For each of 13 films with (0001) faces, the table gives minimum direct gap, electron affinity and ionisation energy. The values come from calculations with HSE06@PBE, carried out in GPAW. The crystal structures were relaxed beforehand with PBEsol.

| crystal | crystal structure | film | minimum direct gap (eV) | electron affinity (eV) | ionisation energy (eV) |
|---|---|---|---|---|---|
| SnO2(0001) | P3_121 | 8.3 Å | 3.46 | 5.4 | 8.8 |
| In2O3(0001) | R-3c | 14.5 Å | 2.68 | 4.9 | 7.5 |
| Ga3NO3(0001) | P6_3/m | 6.2 Å | 3.01 | 4.3 | 7.3 |
| Ga2Se3(0001) | P6_122 | 9.6 Å | 2.10 | 4.2 | 6.3 |
| GaInO3(0001) | R-3 | 18.8 Å | 3.31 | 4.2 | 7.5 |
| Ga2O3(0001) | R-3c | 6.7 Å | 4.94 | 3.6 | 8.5 |
| Si(0001) | P6_3/mmc | 15.8 Å, H-capped | 1.94 | 3.6 | 4.8 |
| SiGe(0001) | P6_3/mmc | 12.8 Å, H-capped | 1.59 | 3.3 | 4.9 |
| AlGaO3(0001) | R-3 | 17.7 Å | 5.60 | 2.3 | 7.9 |
| Bi2O3(0001) | R-3c | 9.2 Å | 3.16 | 1.7 | 4.9 |
| K3Sb(0001) | P6_3/mmc | 16.0 Å | 1.04 | 1.7 | 2.7 |
| YOF(0001) | R-3m | 6.3 Å | 6.58 | 1.4 | 7.6 |
| Y2O3(0001) | – | 10 Å, Y at the surface | 3.98 | 1.0 | 4.8 |

Where the ionisation energy is higher, the minimum direct gap is mostly larger as well. An exception is In2O3(0001): its ionisation energy is higher than that of Y2O3(0001) (7.5 eV against 4.8 eV), but its minimum direct gap is smaller (2.68 eV against 3.98 eV). Although In2O3(0001) and YOF(0001) are close in ionisation energy, at 7.5 eV and 7.6 eV, they differ clearly in minimum direct gap, at 2.68 eV and 6.58 eV. Splitting the table into the 9 crystals that contain oxygen and the rest gives a mean ionisation energy of 7.2 eV for the first group and 4.7 eV for the second. Across the table, the ionisation energy ranges from 2.7 eV for K3Sb(0001) to 8.8 eV for SnO2(0001).